Computed volume per atom, Poisson's ratio, bulk modulus and shear modulus for crystals that contain selenium

What follows is a set of 9 crystals that contain selenium, with the volume per atom, Poisson's ratio, bulk modulus and shear modulus of each worked out by calculation with N12 in VASP.

```
crystal      structure  volume per atom (Å³)  Poisson's ratio  bulk modulus (GPa)  shear modulus (GPa)
Ca2InAgSe4       I-42m                30.963           0.4375                38.5                    5
LiGaSe2          I-42d                23.078           0.2919                39.0                   19
CaMgInAgSe4        I-4                28.660           0.3857                42.5                   11
LiAlCd2Se4       I-42m                25.565           0.3206                43.1                   18
LiGa2AgSe4         I-4                23.837           0.3156                45.4                   19
Mg2InAgSe4       I-42m                26.632           0.3523                47.5                   16
InCuSe2           P3m1                24.413           0.3329                49.9                   19
AlCd2AgSe4       I-42m                26.299           0.3453                51.9                   18
AlCd2AuSe4       I-42m                26.125           0.3628                55.6                   17
```

Ca2InAgSe4 has the largest volume per atom in the table, 30.963 Å³, and LiGaSe2 the smallest volume per atom, 23.078 Å³. As a loose trend, the shear modulus is lower in those crystals whose volume per atom is larger. The trend is not without exceptions. The volume per atom of AlCd2AgSe4 is larger than that of AlCd2AuSe4, 26.299 Å³ compared with 26.125 Å³, but the shear modulus of AlCd2AgSe4 is higher: 18 GPa against 17 GPa. Those 3 crystals that contain lithium come out at 24.160 Å³ for the mean volume per atom, and the remaining crystals at 27.182 Å³.